### Results for crystals that contain mercury: density and mean nearest-neighbour distance

The table below lists the density and mean nearest-neighbour distance of 8 crystals that contain mercury, which I calculated with PBE in VASP. Unlike the other columns, the mean atomic mass came from the formula alone. The densities here were likely slightly low, since PBE usually gives volumes a little larger than measured.

| crystal | structure | mean atomic mass (u) | density (g/cm³) | mean nearest-neighbour distance (Å) |
|---|---|---|---|---|
| Ca2HgSn | I4/mmm | 99.9 | 5.810 | 3.33 |
| HgCdTe2 | Pmn2_1 | 142.1 | 6.440 | 2.87 |
| MgCd3HgTe5 | R3m | 120.0 | 5.537 | 2.85 |
| CdHg3Se2S2 | P3m1 | 117.0 | 6.780 | 2.63 |
| CdHg3S4 | P-43m | 105.3 | 6.526 | 2.58 |
| Hg6TeSe3S2 | Cm | 136.0 | 7.281 | 2.57 |
| Zn4CoCuHg4 | Cmm2 | 118.6 | 9.456 | 2.52 |
| HgSiN2 | P3m1 | 64.2 | 8.363 | 1.87 |

In terms of mean nearest-neighbour distance, Ca2HgSn was at the top with 3.33 Å and HgSiN2 at the bottom with 1.87 Å. Crystals with a higher density mostly had a smaller mean nearest-neighbour distance. This did not hold for Ca2HgSn compared with MgCd3HgTe5. With a higher density of 5.810 g/cm³ against 5.537 g/cm³, Ca2HgSn still had a larger mean nearest-neighbour distance, 3.33 Å against 2.85 Å.